Outward shift of the neighbours, defect formation energy and maximum shift of a host atom of point defects in crystals that contain nitrogen

For 10 point defects in crystals that contain nitrogen, we calculated the outward shift of the neighbours, defect formation energy and maximum shift of a host atom with SevenNet-0 in SevenNet, and the results are collected in the table below.

| crystal | crystal structure | defect | mean outward shift of neighbours (Å) | defect formation energy (eV) | max. shift of a host atom (Å) |
|---|---|---|---|---|---|
| AlGaIn4N6 | P3m1 | Ga-on-In antisite (site 4 of 4), cell of 36 atoms | −0.163 | −1.1 | 0.192 |
| Si3Ge3N8 | R3 | N vacancy (next to 2 Ge and 1 Si), cell of 27 atoms | −0.096 | 2.5 | 0.217 |
| TaNbCN | R3m | Ta-on-Nb antisite, cell of 28 atoms | −0.039 | −0.2 | 0.063 |
| TaNbN2 | P-6m2 | Nb-on-Ta antisite, cell of 36 atoms | 0.024 | 0.0 | 0.025 |
| YScAl4N6 | Cm | N vacancy (site 2 of 4), cell of 35 atoms | 0.036 | 5.1 | 0.101 |
| Ta2Nb3N5 | P-6m2 | Nb vacancy (site 1 of 2), cell of 39 atoms | 0.050 | 1.5 | 0.160 |
| Zr2HfTi3N6 | Cm | Zr vacancy (site 2 of 2), cell of 35 atoms | 0.062 | 3.2 | 0.134 |
| YSc3InN5 | Cm | Sc vacancy (site 3 of 3), cell of 29 atoms | 0.181 | 6.9 | 0.227 |
| Al2GaIn3N6 | P3m1 | In-on-Al antisite (site 2 of 2), cell of 36 atoms | 0.214 | 2.4 | 0.218 |
| ScAlInN3 | P3m1 | Al vacancy (site 1 of 2), cell of 35 atoms | 0.467 | 7.3 | 0.829 |

There is a clear tendency for the defect formation energy to be higher in crystals whose outward shift of the neighbours is larger. One departure from this trend involves the In-on-Al antisite in Al2GaIn3N6 and the N vacancy in YScAl4N6: although the outward shift of the neighbours of the In-on-Al antisite in Al2GaIn3N6 is larger (0.214 Å versus 0.036 Å), its defect formation energy, 2.4 eV, is lower than that of the N vacancy in YScAl4N6, 5.1 eV. For the 3 entries that contain scandium, the mean defect formation energy is 6.4 eV, against 1.2 eV for the others.

The defects are neutral, and their energies refer to atoms exchanged with the pure elements.